The table lists the elastic constant C33, Debye temperature and formation energy of 16 crystals of three elements, calculated with PBE in the unnamed plane-wave code.

| crystal | C33 (GPa) | elastic Debye temperature (K) | formation energy (eV/atom) |
|---|---|---|---|
| Si3Ge3N8 (R-3m) | 601 | 963.0 | -0.329 |
| TaAlRu2 (P4/mmm) | 418 | 436.7 | -0.663 |
| Ti2MnIr (P4/mmm) | 393 | 433.7 | -0.691 |
| ScAlO3 (R32) | 310 | 776.8 | -3.173 |
| ZrHfBe10 (P6/mmm) | 277 | 741.8 | -0.237 |
| Ga3InO6 (R3) | 273 | 512.1 | -1.705 |
| Al4CuIr (R-3m) | 183 | 351.9 | -0.454 |
| CsTe2O6 (R-3m) | 182 | 451.3 | -1.144 |
| ScGaO3 (R-3c) | 169 | 564.9 | -2.561 |
| TiAlCu2 (P4/mmm) | 138 | 399.1 | -0.187 |
| Ga7Sb3P4 (R3) | 128 | 329.3 | -0.272 |
| Y5Si3Ge (P6_3/mcm) | 104 | 336.8 | -0.689 |
| Si4Ge5Pb (I-4m2) | 100 | 334.9 | 0.122 |
| NaTaO3 (R-3) | 92 | 347.9 | -2.636 |
| Zn3TeS2 (I-4m2) | 80 | 287.2 | -0.649 |
| BaAl4Si3 (P4/mmm) | 59 | 264.4 | -0.112 |

Looking across the table, elastic constant C33 and Debye temperature mostly move together, a higher elastic constant C33 usually meaning a higher Debye temperature. Ti2MnIr runs against this trend: its elastic constant C33 is higher than that of ScGaO3 (393 GPa against 169 GPa), yet its Debye temperature, at 433.7 K, is lower than the 564.9 K of ScGaO3. The highest Debye temperature in the table belongs to Si3Ge3N8 (963.0 K), the lowest to BaAl4Si3 (264.4 K).